### Maximum shift of a host atom, outward shift of the neighbours and defect formation energy across phosphorus vacancies

We now look at 8 phosphorus vacancies. Their maximum shift of a host atom, outward shift of the neighbours and defect formation energy, as given below, come from PET-OMat-S calculations carried out in UPET.

```
crystal     crystal structure                                               defect  max. shift of a host atom (Å)  mean outward shift of neighbours (Å)  defect formation energy (eV)
In3SbP2                  C222            P vacancy (site 2 of 3), cell of 23 atoms                           0.55                                  -0.2                         1.761
AlIn4As2P3                R3m  P vacancy (next to 1 Al and 3 In), cell of 29 atoms                           0.25                                  -0.2                         2.472
Al3GaP4                  Amm2           P vacancy (next to 4 Al), cell of 31 atoms                           0.16                                  -0.1                         3.826
WP2                      C2/m            P vacancy (8-fold site), cell of 35 atoms                           0.11                                   0.0                         1.783
Nb2PC                P6_3/mmc                          P vacancy, cell of 31 atoms                           0.04                                   0.0                         1.927
Al5GaP6                    Cm            P vacancy (site 5 of 6), cell of 35 atoms                           0.13                                  -0.1                         3.634
Al7As3P4                  R3m            P vacancy (site 2 of 4), cell of 41 atoms                           0.35                                  -0.1                         3.945
Al3AsP2                    Cm            P vacancy (site 4 of 4), cell of 23 atoms                           0.24                                  -0.1                         3.905
```

In this table, the maximum shift of a host atom and the defect formation energy show no clear relation to each other. The defect formation energy ranges from 1.761 eV for the P vacancy in In3SbP2 up to 3.945 eV for the P vacancy in Al7As3P4. We treat the defects as neutral, and we take the pure elements as the reservoir for atoms that are added or removed.